### Calculated gap between filled and empty levels and maximum atomic spin moment of point defects in crystals that contain hafnium

All values in the table are calculated. They cover the gap between filled and empty levels and maximum atomic spin moment of 17 point defects in crystals that contain hafnium and come from HSE06 runs in VASP. The geometries used here come from an earlier relaxation with PBE.

```
crystal,crystal structure,defect,gap between filled and empty levels (eV),max. spin moment of an atom (μB)
Li6Hf2O7,C2/c,"V-doped, cell of 30 atoms",3.036,0.97
Ba3HfTi2O9,Pmm2,"V-doped, cell of 30 atoms",2.644,0.97
ZrHf2TiO8,Pmm2,"F-doped, cell of 24 atoms",1.961,0.87
Zr2HfTiO8,I-42m,"H interstitial, cell of 25 atoms",0.977,0.87
Zr2HfSiO8,Cmm2,"Zr vacancy (site 2 of 2), cell of 23 atoms",0.000,0.74
ZrHf3O8,I-42m,"Li interstitial, cell of 25 atoms",1.381,0.70
ZrHfSi2O8,I-4,"Si vacancy (site 1 of 2), cell of 23 atoms",2.585,0.69
HfTi3O8,P2/m,12.5% F,0.000,0.65
HfSn3O8,Pmmm,"Sn vacancy (site 1 of 3), cell of 23 atoms",0.786,0.59
Hf3Si3N8,R3,12.5% C,1.832,0.39
Hf3TeS5,–,"Bi-doped, sheet, cell of 36 atoms",0.453,0.31
HfS2,–,"7.14% Sb, sheet",0.000,0.30
Zr3HfO8,Pmm2,"Bi-doped, cell of 24 atoms",0.890,0.15
HfSiC2,P3m1,12.5% Ga,0.000,0.14
HfO2,P4_2/nmc,"La-doped, +0.75% biaxial strain in the (001) plane, cell of 24 atoms",0.000,0.14
HfZn2O4,spinel,"Y-doped, cell of 28 atoms",0.000,0.13
HfSeS,–,"Se vacancy, sheet, cell of 35 atoms",0.153,0.00
```

Averaged over the 4 crystals that contain titanium, the maximum atomic spin moment is 0.84 μB. For the others it is 0.40 μB. In most cases a crystal with a larger maximum atomic spin moment also has a larger gap between filled and empty levels. The tendency does not hold for the Zr vacancy in Zr2HfSiO8 against Bi-doped Zr3HfO8: the maximum atomic spin moment is larger for the Zr vacancy in Zr2HfSiO8 (0.74 μB against 0.15 μB), whereas its gap between filled and empty levels is smaller (0.000 eV against 0.890 eV).